We ran PBE calculations in CP2K for 9 crystals of three elements. The table shows the resulting densities of states near the Fermi level. All crystal structures had been relaxed with PBEsol before these calculations. The mean atomic mass was not computed. It is taken from each formula.

```json
[
  {"crystal": "NbAlC2 (P-6m2)", "mean atomic mass (u)": 36.0, "DOS within 0.2 eV of the Fermi level (states/eV per atom)": 0.12},
  {"crystal": "TiNbO4 (P-4m2)", "mean atomic mass (u)": 34.1, "DOS within 0.2 eV of the Fermi level (states/eV per atom)": 0.96},
  {"crystal": "CeMoSi (P4/nmm)", "mean atomic mass (u)": 88.1, "DOS within 0.2 eV of the Fermi level (states/eV per atom)": 2.24},
  {"crystal": "Ba2Si3Ge (Imm2)", "mean atomic mass (u)": 71.9, "DOS within 0.2 eV of the Fermi level (states/eV per atom)": 0.30},
  {"crystal": "KCoF3 (cubic perovskite)", "mean atomic mass (u)": 31.0, "DOS within 0.2 eV of the Fermi level (states/eV per atom)": 0.92},
  {"crystal": "NbAl6W2 (C222)", "mean atomic mass (u)": 69.2, "DOS within 0.2 eV of the Fermi level (states/eV per atom)": 0.76},
  {"crystal": "CoPdSi2 (P2_1)", "mean atomic mass (u)": 55.4, "DOS within 0.2 eV of the Fermi level (states/eV per atom)": 0.43},
  {"crystal": "Ru2GeO (P-6m2)", "mean atomic mass (u)": 72.7, "DOS within 0.2 eV of the Fermi level (states/eV per atom)": 1.04},
  {"crystal": "NiWP2 (P-3m1)", "mean atomic mass (u)": 76.1, "DOS within 0.2 eV of the Fermi level (states/eV per atom)": 0.24}
]
```

CeMoSi has the highest density of states near the Fermi level, at 2.24 states/eV per atom. NbAlC2 has the lowest density of states near the Fermi level, at 0.12 states/eV per atom. We see no clear link between the density of states near the Fermi level and the mean atomic mass here.